Calculations with r2SCAN in GPAW gave the band gap and effective electron mass of 9 crystals of four elements. The table shows the results. The mean atomic mass is not a calculated result. It follows from the formula.

```
crystal             band gap (eV)  mean atomic mass (u)  electron mass (mₑ)
RbKSnI6 (Pc)                  1.1                 111.6                0.64
AlGa2SbAs2 (Cm)               1.1                  73.0                0.07
YAlIn2N4 (Pmm2)               0.7                  50.2                0.13
HfSi2PbO8 (Imm2)              2.1                  47.5                0.31
BaSrTi2O6 (P4/mmm)            2.2                  41.7                0.62
NbSi2BiO8 (I-4m2)             1.1                  40.5                1.57
Ca2HgC3N6 (C2/m)              2.0                  33.4                1.32
CaMg2CdO4 (Cm)                2.3                  33.1                0.35
SrCaTi2O6 (P4/mmm)            2.3                  31.9                0.60
```

The mean atomic mass and the band gap tend to move in opposite directions. A higher mean atomic mass usually goes with a smaller band gap. An exception is RbKSnI6. Its mean atomic mass of 111.6 u is higher than the 50.2 u of YAlIn2N4. Its band gap of 1.1 eV is larger than the 0.7 eV of YAlIn2N4. We can split the table in two. The 3 crystals that contain calcium average 2.2 eV in band gap. The others average 1.4 eV.